# Point defects in crystals that contain hafnium: maximum shift of a host atom and defect formation energy

This page collects 14 point defects in crystals that contain hafnium together with their maximum shift of a host atom and defect formation energy, which we calculated with r2SCAN using the unnamed code.

<table>
<tr><th>crystal</th><th>crystal structure</th><th>defect</th><th>max. shift of a host atom (Å)</th><th>defect formation energy (eV)</th></tr>
<tr><td>ZrHfTi2O8</td><td>Pmm2</td><td>Zr interstitial, cell of 25 atoms</td><td>0.8</td><td>1.78</td></tr>
<tr><td>HfO2</td><td>P2_1/c</td><td>F interstitial, cell of 25 atoms</td><td>0.8</td><td>0.03</td></tr>
<tr><td>HfNbW2O8</td><td>P2/m</td><td>W vacancy, cell of 23 atoms</td><td>0.3</td><td>0.27</td></tr>
<tr><td>ZrHf2C3</td><td>P-3m1</td><td>C interstitial, cell of 25 atoms</td><td>0.3</td><td>4.25</td></tr>
<tr><td>ZrHf3O8</td><td>P-4m2</td><td>Zr interstitial, cell of 49 atoms</td><td>0.2</td><td>3.76</td></tr>
<tr><td>HfNbCN</td><td>R3m</td><td>Hf vacancy, cell of 27 atoms</td><td>0.2</td><td>3.83</td></tr>
<tr><td>HfSi4C5</td><td>I-4</td><td>C vacancy (next to 4 Si), cell of 39 atoms</td><td>0.1</td><td>4.20</td></tr>
<tr><td>Zr2Hf2TiN5</td><td>R3m</td><td>H interstitial, cell of 41 atoms</td><td>0.1</td><td>1.41</td></tr>
<tr><td>ZrHfN</td><td>Pmn2_1</td><td>Zr vacancy, cell of 23 atoms</td><td>0.1</td><td>3.96</td></tr>
<tr><td>HfTi5W2C8</td><td>C2/m</td><td>Ti vacancy (site 3 of 3), cell of 31 atoms</td><td>0.1</td><td>8.24</td></tr>
<tr><td>Hf5C3N2</td><td>R-3m</td><td>C vacancy (site 2 of 2), cell of 29 atoms</td><td>0.1</td><td>1.78</td></tr>
<tr><td>Hf4TiC2N3</td><td>R3m</td><td>Ti-on-Hf antisite (site 3 of 4), cell of 30 atoms</td><td>0.1</td><td>0.25</td></tr>
<tr><td>HfTi7Si8</td><td>Pm</td><td>H interstitial, cell of 33 atoms</td><td>0.1</td><td>0.22</td></tr>
<tr><td>Hf2InN</td><td>P6_3/mmc</td><td>Hf-on-In antisite, cell of 32 atoms</td><td>0.1</td><td>0.68</td></tr>
</table>

We could not find any clear connection between the maximum shift of a host atom and the defect formation energy in these crystals. The Ti vacancy in HfTi5W2C8 shows the highest defect formation energy in this set, 8.24 eV, and the F interstitial in HfO2 the lowest, 0.03 eV. Taken as a group, the 6 crystals that contain carbon have a mean defect formation energy of 3.76 eV, the others one of 1.51 eV.

The defect energies are for neutral defects, with the atoms exchanged with the pure elements.